### Calculated elastic constant C13, effective hole mass, Young's modulus and elastic constant C33 of crystals of space group P-3m1

Below are 8 crystals of space group P-3m1 with their elastic constant C13, effective hole mass, Young's modulus and elastic constant C33. We computed them with PBEsol, using VASP 6.6.1.

\begin{tabular}{lrrrr}
\hline
crystal & C13 (GPa) & hole mass (mₑ) & Young's modulus (GPa) & C33 (GPa) \\
\hline
CsAu3O2 & 7.12 & 0.47 & 11 & 11.5 \\
KTlI2 & 12.04 & 1.10 & 15 & 23.5 \\
Li2CuI3 & 18.27 & 0.89 & 36 & 50.8 \\
Na2PdC2 & 16.37 & 0.74 & 56 & 378.4 \\
BaMg2Sb2 & 22.94 & 0.22 & 64 & 68.2 \\
Mg3Te2Se & 32.19 & 0.31 & 88 & 98.9 \\
Ge2PbTe3 & 37.02 & 0.06 & 92 & 85.1 \\
SrAl2C2 & 48.59 & 0.45 & 244 & 255.8 \\
\hline
\end{tabular}

KTlI2 has the largest effective hole mass, at 1.10 mₑ. Ge2PbTe3 has the smallest effective hole mass, at 0.06 mₑ. A larger effective hole mass tends to go with a lower Young's modulus. Not all crystals follow this. Li2CuI3 has a larger effective hole mass than CsAu3O2, 0.89 mₑ against 0.47 mₑ. Its Young's modulus, 36 GPa, is still higher than the 11 GPa of CsAu3O2.